The following table holds results for 13 crystals with the Heusler structure that contain cobalt, namely their Young's modulus, Poisson's ratio and lattice parameter a. These were computed with SevenNet-0 in SevenNet 0.13.0. No calculation is involved in the mean atomic mass, which is obtained from the formula.

```
crystal  mean atomic mass (u)  Young's modulus (GPa)  Poisson's ratio  a (Å)
LiCo2Si                 38.22                  174.8            0.325   5.48
TiBeCo2                 43.69                  189.2            0.316   5.59
Al2CoCu                 44.11                   64.3            0.428   5.80
MgFeCo2                 49.50                  135.4            0.365   5.84
AlFeCo2                 50.17                  165.5            0.351   5.70
Al2CoRh                 53.95                  121.1            0.393   5.88
ZnFeCo2                 59.77                  138.9            0.357   5.73
GaFeCo2                 60.86                  150.9            0.354   5.72
TiCo2Sn                 71.11                   43.7            0.456   6.09
CdFeCo2                 71.53                  113.8            0.391   5.96
InFeCo2                 72.13                  120.6            0.398   5.97
Co2CuSn                 75.03                   79.0            0.425   5.95
FeCo2Pb                 95.23                   65.8            0.433   6.08
```

The Poisson's ratio ranges from 0.316 for TiBeCo2 to 0.456 for TiCo2Sn. Across most of the table, the crystals with a higher Young's modulus are the ones with a lower Poisson's ratio. This does not hold for Al2CoRh and CdFeCo2. Although Al2CoRh has the higher Young's modulus of the two (121.1 GPa against 113.8 GPa), its Poisson's ratio is higher, at 0.393 against 0.391. A steady rise in the Poisson's ratio is seen in the series AlFeCo2 0.351, GaFeCo2 0.354, InFeCo2 0.398, where one element is replaced by the next one down its group.